The defect formation energy, maximum atomic spin moment and gap between filled and empty levels given here for 9 point defects in crystals that contain oxygen come from PBE calculations in GPAW.

<table>
<tr><th>crystal</th><th>crystal structure</th><th>defect</th><th>defect formation energy (eV)</th><th>max. spin moment of an atom (μB)</th><th>gap between filled and empty levels (eV)</th></tr>
<tr><td>Na2SeO4</td><td>Fddd</td><td>Na interstitial, cell of 29 atoms</td><td>0.420</td><td>0.202</td><td>0.5</td></tr>
<tr><td>YTaO4</td><td>P2/c</td><td>Y vacancy, cell of 23 atoms</td><td>14.272</td><td>0.310</td><td>0.1</td></tr>
<tr><td>KNaSb2O6</td><td>R3</td><td>Na vacancy, cell of 39 atoms</td><td>4.617</td><td>0.041</td><td>0.0</td></tr>
<tr><td>Zr2SiGeO8</td><td>I-4</td><td>Zr vacancy (site 2 of 2), cell of 23 atoms</td><td>16.691</td><td>0.334</td><td>0.0</td></tr>
<tr><td>GeSn3O8</td><td>Cmmm</td><td>Sn vacancy (site 1 of 2), cell of 23 atoms</td><td>11.083</td><td>0.436</td><td>0.0</td></tr>
<tr><td>AlInCdO4</td><td>R3m</td><td>In vacancy, cell of 27 atoms</td><td>8.008</td><td>0.266</td><td>0.0</td></tr>
<tr><td>MgHf2ZnO6</td><td>R3</td><td>Hf vacancy (site 1 of 2), cell of 39 atoms</td><td>16.229</td><td>0.373</td><td>0.0</td></tr>
<tr><td>GeO2</td><td>Pa-3</td><td>Ge vacancy, cell of 23 atoms</td><td>5.148</td><td>0.257</td><td>0.0</td></tr>
<tr><td>MgZn5O6</td><td>P31m</td><td>Zn vacancy (site 1 of 2), cell of 35 atoms</td><td>5.416</td><td>0.182</td><td>0.0</td></tr>
</table>

A larger maximum atomic spin moment tends to go with a higher defect formation energy. The tendency fails for the Sn vacancy in GeSn3O8 compared with the Zr vacancy in Zr2SiGeO8: maximum atomic spin moment 0.436 μB against 0.334 μB, yet defect formation energy 11.083 eV against 16.691 eV, so its defect formation energy is lower despite its larger maximum atomic spin moment. The defect formation energy ranges from 0.420 eV for the Na interstitial in Na2SeO4 to 16.691 eV for the Zr vacancy in Zr2SiGeO8.

The energies given are for neutral defects, taking the pure elements as the source and sink of exchanged atoms.